### Table of maximum shift of a host atom and density of states near the Fermi level for antimony vacancies in crystals that contain antimony

This table gives calculated values of the maximum shift of a host atom and density of states near the Fermi level for 13 antimony vacancies in crystals that contain antimony, obtained with PBEsol in VASP 6.6.1.

| crystal | crystal structure | defect | max. shift of a host atom (Å) | DOS within 0.4 eV of the Fermi level (states/eV per atom) |
|---|---|---|---|---|
| Ga3Sb2P | P3m1 | Sb vacancy (site 2 of 2), cell of 23 atoms | 0.52 | 0.17 |
| Ga3SbAsP | P3m1 | Sb vacancy, cell of 23 atoms | 0.50 | 0.12 |
| Ga2InSbAs2 | P3m1 | Sb vacancy, cell of 23 atoms | 0.37 | 0.12 |
| Sb | R-3m | Sb vacancy, −2% biaxial strain in the (0001) plane, cell of 31 atoms | 0.37 | 0.36 |
| PtSb2 | Pa-3 | Sb vacancy, cell of 23 atoms | 0.36 | 0.31 |
| SrCu2Sb2 | P4/nmm | Sb vacancy (4-fold site), cell of 29 atoms | 0.15 | 0.28 |
| Au5Sb | R32 | Sb vacancy, cell of 23 atoms | 0.12 | 0.33 |
| Zr4GeSb7 | Pm | Sb vacancy (site 2 of 7), cell of 23 atoms | 0.11 | 0.39 |
| La4Sb3 | I-43d | Sb vacancy, cell of 27 atoms | 0.09 | 1.00 |
| Cu8Sb3As | P4mm | Sb vacancy (site 2 of 3), cell of 23 atoms | 0.07 | 0.33 |
| La2BiSb | R-3m | Sb vacancy, cell of 27 atoms | 0.06 | 0.34 |
| Zr2CuSb3 | P-4m2 | Sb vacancy (8-fold site), cell of 23 atoms | 0.06 | 0.64 |
| SbTe2 | CdI2 type | Sb vacancy, cell of 26 atoms | 0.05 | 0.66 |

The 3 crystals that contain gallium have a mean density of states near the Fermi level of 0.14 states/eV per atom. For the others the mean is 0.46 states/eV per atom. There is a general tendency for the maximum shift of a host atom to be smaller where the density of states near the Fermi level is higher. The tendency does not hold for the Sb vacancy in Sb and the Sb vacancy in SrCu2Sb2. The density of states near the Fermi level of the Sb vacancy in Sb, 0.36 states/eV per atom, is higher than that of the Sb vacancy in SrCu2Sb2, 0.28 states/eV per atom, but its maximum shift of a host atom, 0.37 Å, is larger than the 0.15 Å of the Sb vacancy in SrCu2Sb2.